### Calculated values of minimum optical phonon frequency, density and mean nearest-neighbour distance for crystals of space group P3m1

We calculated the minimum optical phonon frequency, density and mean nearest-neighbour distance of 14 crystals of space group P3m1 with GFN1-xTB, using tblite, and collect the results in the table below.

| crystal | min. optical phonon at Γ (cm⁻¹) | density (g/cm³) | mean nearest-neighbour distance (Å) |
|---|---|---|---|
| Si4SnC5 | 88.05 | 4.2 | 1.934 |
| Si5SnC6 | 80.09 | 4.0 | 1.934 |
| Si4PbC5 | 80.06 | 5.1 | 1.941 |
| Si4GeC5 | 117.42 | 3.5 | 1.942 |
| Ge4PbC3 | 46.85 | 6.6 | 1.999 |
| NbSi4Ge2C3 | -34.69 | 4.4 | 2.081 |
| Si2Ge3C | 57.51 | 4.0 | 2.250 |
| Al2InBP4 | 42.01 | 3.1 | 2.282 |
| AlIn2BAs4 | -36.23 | 5.4 | 2.357 |
| Al2GaAs3 | 43.25 | 4.3 | 2.429 |
| Si8Ge3Sn | 33.05 | 3.3 | 2.443 |
| Ga3As2P | 46.78 | 4.6 | 2.467 |
| Ge13Sn3 | 22.39 | 5.3 | 2.503 |
| Ge3Sn4Pb | 16.28 | 6.1 | 2.654 |

The mean nearest-neighbour distance and the minimum optical phonon frequency are inversely correlated: where the mean nearest-neighbour distance is larger, the minimum optical phonon frequency is usually lower. This trend is not without exceptions. Ga3As2P has a larger mean nearest-neighbour distance than NbSi4Ge2C3 (2.467 Å against 2.081 Å), yet its minimum optical phonon frequency is higher (46.78 cm⁻¹ against -34.69 cm⁻¹).

The same kind of exception also holds for Ge13Sn3 and AlIn2BAs4, where the mean nearest-neighbour distance of Ge13Sn3 (2.503 Å) is larger than that of AlIn2BAs4 (2.357 Å), although the minimum optical phonon frequency of Ge13Sn3 (22.39 cm⁻¹) is higher than the -36.23 cm⁻¹ of AlIn2BAs4. Averaged over the 7 crystals that contain carbon, the minimum optical phonon frequency is 62.18 cm⁻¹, against 23.93 cm⁻¹ for the others. The minimum optical phonon frequency declines steadily along Si4GeC5 117.42 cm⁻¹, Si4SnC5 88.05 cm⁻¹, Si4PbC5 80.06 cm⁻¹, a series in which one element descends through its group while the rest of the composition is unchanged. With a minimum optical phonon frequency of 117.42 cm⁻¹, Si4GeC5 stands at the upper end of the range, while AlIn2BAs4, at -36.23 cm⁻¹, marks the lower end.

In the table of phonon frequencies, negative entries denote imaginary frequencies, which indicate that the structure is not stable in this form.